**Comparing density, maximum zone-centre phonon frequency without LO shift and elastic constant C44 across crystals that contain germanium**

For 11 crystals that contain germanium, we compute the density, maximum zone-centre phonon frequency without LO shift and elastic constant C44 with PET-OMat-S, using UPET 0.3.1, and collect the results in the table below.

| crystal | density (g/cm³) | max. phonon at Γ, no LO shift (cm⁻¹) | C44 (GPa) |
|---|---|---|---|
| Ta4AlGeC2 (P-6m2) | 12.19 | 648.9 | 140 |
| Ta3Co3SiGe2 (P-6) | 11.80 | 417.6 | 117 |
| TaNiGe2 (I4/mmm) | 10.60 | 200.9 | 17 |
| HfPdGe (half-Heusler) | 10.27 | 195.9 | 69 |
| Ti3Pt3SiGe2 (P3m1) | 9.45 | 321.6 | 53 |
| Co2MoGe (Heusler) | 9.35 | 189.7 | 53 |
| GeBi2Te2Se2 (R-3m) | 7.43 | 165.3 | 24 |
| GeSn5N8 (R-3m) | 7.06 | 709.7 | 85 |
| ZnGeN2 (R3m) | 5.77 | 732.4 | 69 |
| ZnGeAsP (R3m) | 4.54 | 315.6 | 30 |
| NaZnGe (P4/nmm) | 4.22 | 182.3 | 20 |

Most crystals follow one pattern here: the higher the elastic constant C44, the higher the maximum zone-centre phonon frequency without LO shift. Ta3Co3SiGe2 does not follow this trend. Its elastic constant C44 is higher than that of ZnGeN2 (117 GPa against 69 GPa), but its maximum zone-centre phonon frequency without LO shift is lower (417.6 cm⁻¹ against 732.4 cm⁻¹). We find a further exception in HfPdGe and Ti3Pt3SiGe2. Although HfPdGe has the higher elastic constant C44 (69 GPa for HfPdGe, 53 GPa for Ti3Pt3SiGe2), its maximum zone-centre phonon frequency without LO shift of 195.9 cm⁻¹ is lower than the 321.6 cm⁻¹ of Ti3Pt3SiGe2. ZnGeN2 has the highest maximum zone-centre phonon frequency without LO shift in the table (732.4 cm⁻¹), and GeBi2Te2Se2 has the lowest maximum zone-centre phonon frequency without LO shift (165.3 cm⁻¹).